The band gaps given below for 16 crystals that contain oxygen were obtained from PBE calculations performed with Elk. The structures employed here were taken from earlier relaxations performed with PBEsol. Unlike the other columns, the mean atomic mass is obtained from the formula alone and not from the calculations.

| crystal | structure | band gap (eV) | mean atomic mass (u) |
|---|---|---|---|
| InCd2PO2 | I4/mmm | 0.00 | 67.10 |
| CeO2 | fluorite | 2.02 | 57.37 |
| Ge2O | CdI2 type | 0.00 | 53.75 |
| ZrO2 | fluorite | 3.40 | 41.07 |
| ScNbO4 | P-4m2 | 1.89 | 33.64 |
| MgCdO2 | P4/mmm | 0.44 | 42.18 |
| Mn2CoO3 | P-3m1 | 0.00 | 36.13 |
| LiAgO | half-Heusler | 0.00 | 43.60 |
| HfTiPb2O6 | I4/m | 2.18 | 73.68 |
| ZnO | rock salt | 0.94 | 40.69 |
| SnO2 | P4_2/nmc | 0.97 | 50.24 |
| LiMoO2 | R-3m | 0.00 | 33.72 |
| NiO | R-3m | 0.93 | 37.35 |
| ZrO2 | P2_1/c | 3.64 | 41.07 |
| ZnO | P4_2/mnm | 0.82 | 40.69 |
| LuAlO3 | P3m1 | 2.79 | 49.99 |

A similar mean atomic mass does not imply a similar band gap: ZrO2 (fluorite) and ZnO (P4_2/mnm) have a mean atomic mass of 41.07 u and 40.69 u respectively, whereas their band gaps are 3.40 eV and 0.82 eV. For the crystals considered here, knowing the mean atomic mass gives little indication of the band gap.